Calculations with CHGNet 0.3.0 in the chgnet package provide the mean nearest-neighbour distance and density of 12 crystals of space group Amm2, which are given in the table below.

```
crystal,mean nearest-neighbour distance (Å),density (g/cm³)
GaIn3As2P2,2.51,4.9
TiPbSO2,2.15,6.3
TaWO5,1.93,7.4
GaAl3As4,2.48,4.0
SiGe7,2.45,4.5
Si7Ge,2.37,2.7
RuWO5,1.91,6.4
HfMoO5,1.93,5.8
FeNiB2,1.96,7.0
RhRu7,2.64,12.0
CaLaAuSi3,2.66,5.8
Si3Ge5,2.43,3.9
```

Knowing the mean nearest-neighbour distance of a crystal in this table does not allow a reliable estimate of its density. The 3 crystals that contain germanium have a mean density of 3.7 g/cm³, while the others have one of 6.6 g/cm³.